For 6 crystals of space group Fm-3m I computed Fermi velocity, formation energy and mean nearest-neighbour distance at the r2SCAN level in the unnamed code. The table gives the values.

```json
[
  {"crystal": "AlCu3", "mean Fermi velocity (×10⁵ m/s)": 12.24, "formation energy (eV/atom)": -0.185, "mean nearest-neighbour distance (Å)": 2.5044},
  {"crystal": "VMo3", "mean Fermi velocity (×10⁵ m/s)": 6.64, "formation energy (eV/atom)": -0.108, "mean nearest-neighbour distance (Å)": 2.6903},
  {"crystal": "Hf3Sn", "mean Fermi velocity (×10⁵ m/s)": 2.27, "formation energy (eV/atom)": -0.026, "mean nearest-neighbour distance (Å)": 3.0261},
  {"crystal": "TiMo3", "mean Fermi velocity (×10⁵ m/s)": 5.70, "formation energy (eV/atom)": -0.109, "mean nearest-neighbour distance (Å)": 2.7238},
  {"crystal": "TiZn3", "mean Fermi velocity (×10⁵ m/s)": 3.90, "formation energy (eV/atom)": -0.110, "mean nearest-neighbour distance (Å)": 2.6535},
  {"crystal": "ZnPb3", "mean Fermi velocity (×10⁵ m/s)": 11.33, "formation energy (eV/atom)": 0.158, "mean nearest-neighbour distance (Å)": 3.3069}
]
```

The largest value of formation energy in this set, 0.158 eV/atom, is that of ZnPb3. The smallest, -0.185 eV/atom, is that of AlCu3. As a rule, the mean nearest-neighbour distance is larger where the formation energy is higher, though not in every case. VMo3 and TiMo3 are an exception. VMo3 has the higher formation energy (-0.108 eV/atom against -0.109 eV/atom). Yet its mean nearest-neighbour distance is smaller, at 2.6903 Å against 2.7238 Å.